## Computed band gaps for a set of crystals of space group I-4m2

I calculated the band gaps of 9 crystals of space group I-4m2 with HSE06, using VASP 6.6.1, and the values are collected below. All structures come from an earlier relaxation with PBE. The mean atomic mass is not a calculated result but follows from the formula.

```
crystal     band gap (eV)  mean atomic mass (u)
Ga2InSb2As            0.2                 95.45
Sc2GeTe4              0.8                 96.13
Al3As2N               0.9                 40.80
Zn5TeS4               1.9                 58.27
NbSi2BiO8             2.1                 40.50
LaNbSi2O8             3.7                 34.66
CsAlH4                5.6                 27.32
Sc2AsPO8              5.8                 26.98
ZrHfSiGeO8            6.4                 41.54
```

As a tendency, the crystals whose band gap is larger have a lower mean atomic mass. An exception to this tendency: ZrHfSiGeO8 has a band gap of 6.4 eV, above the 3.7 eV of LaNbSi2O8, but its mean atomic mass (41.54 u) is higher than that of LaNbSi2O8 (34.66 u). The mean band gap is 4.5 eV for the 4 crystals that contain oxygen and 1.9 eV for the remaining ones.